**Status of the minimum direct gaps calculations for crystals of three elements**

In this round I calculated minimum direct gaps for 13 crystals of three elements using VASP with optB88-vdW, and I list the values here. All structures were relaxed beforehand with PBE+D3(BJ), and I kept them fixed for the calculations reported here. The mean atomic mass column is taken from the formulas and not from any of the runs.

```
crystal           minimum direct gap (eV)  mean atomic mass (u)
ZrHfS4 (C2/m)                         0.7                  66.3
ZrHfI8 (P2)                           1.8                 128.5
Sn3SeS5 (P3m1)                        1.1                  66.2
InCuCl4 (P2/m)                        0.5                  53.4
P4S3O3 (C2)                           2.4                  26.8
In2SeS (P-6m2)                        0.4                  85.2
TaSbCl8 (Cmmm)                        1.2                  58.6
Re3S4Cl (P-1)                         1.2                  90.3
ZrGeTe4 (Cmc2_1)                      0.2                 112.4
PtSnS4 (C2/m)                         1.2                  73.7
Ga4Se3S (P3m1)                        0.8                  68.5
W2TeSe3 (P3m1)                        1.2                 122.0
YCuCl4 (P2/m)                         1.3                  49.0
```

Of the crystals in the table, P4S3O3 has the largest minimum direct gap (2.4 eV) and ZrGeTe4 the smallest minimum direct gap (0.2 eV). I see no clear relation between minimum direct gap and mean atomic mass in this table.